# Calculated elastic constant C33 and volume per atom of crystals of space group P4/mmm

The table below lists the elastic constant C33 and volume per atom of 12 crystals of space group P4/mmm, calculated at the PBEsol level with VASP.

```
crystal       C33 (GPa)  volume per atom (Å³)
LiVO2               606                  8.07
LuYAl2O6            414                  9.79
YAlN2               365                 11.92
Co2NiSn             256                 12.40
Ga2FePt             261                 13.00
HfSnPb2O6           329                 13.70
AgRu3               322                 14.16
CuAgPt2             233                 14.57
VAu3                212                 16.10
Sn2Pb2TeSe2S        138                 28.08
Pb4TeSe2S           137                 29.09
Ba3ZnP2O            145                 30.14
```

The highest elastic constant C33 belongs to LiVO2 (606 GPa) and the lowest to Pb4TeSe2S (137 GPa). There is a general tendency for the elastic constant C33 to be lower where the volume per atom is larger. HfSnPb2O6 and Co2NiSn are an exception: the volume per atom of HfSnPb2O6 is larger (13.70 Å³ against 12.40 Å³), but its elastic constant C33 of 329 GPa is higher than that of Co2NiSn (256 GPa). Splitting the table, the 4 crystals that contain oxygen give a mean elastic constant C33 of 374 GPa and the others 240 GPa.